Listed below are 8 point defects in crystals that contain titanium together with their distance to the site's neighbours and change in volume per atom. Each value is the result of a MACE-MPA-0 calculation performed in MACE.

| crystal | crystal structure | defect | mean distance to neighbours (Å) | change in volume (%) |
|---|---|---|---|---|
| PbTiO3 | P4mm | 8.33% N | 1.7556 | −2.1 |
| Zr2HfTiO8 | I-4 | V-doped, cell of 48 atoms | 1.7902 | −0.2 |
| Ti2C | I4_1/amd | O-doped, cell of 24 atoms | 2.1185 | −0.7 |
| TiTaAlC | P-3m1 | Hf-doped, cell of 32 atoms | 2.2104 | 1.4 |
| Hf2Ti3N5 | C2/m | O-doped, cell of 30 atoms | 2.2957 | 0.5 |
| ZrTiPb2O6 | P4mm | 16.7% P | 2.4859 | 14.1 |
| HfTiCo2Sb2 | R3m | 14.3% Sc | 2.6650 | 0.8 |
| Ti3Al | P6_3/mmc | Hf-doped, −2.25% biaxial strain in the (0001) plane, cell of 24 atoms | 2.8608 | 0.7 |

The change in volume per atom ranges from −2.1 % for PbTiO3 with 8.33% N to 14.1 % for ZrTiPb2O6 with 16.7% P. A larger distance to the site's neighbours mostly goes together with a larger change in volume per atom in this table. Not every pair follows the trend, however. Hf-doped Ti3Al has a larger distance to the site's neighbours than Hf-doped TiTaAlC, with 2.8608 Å compared with 2.2104 Å, but its change in volume per atom of 0.7 % is smaller than the 1.4 % of Hf-doped TiTaAlC.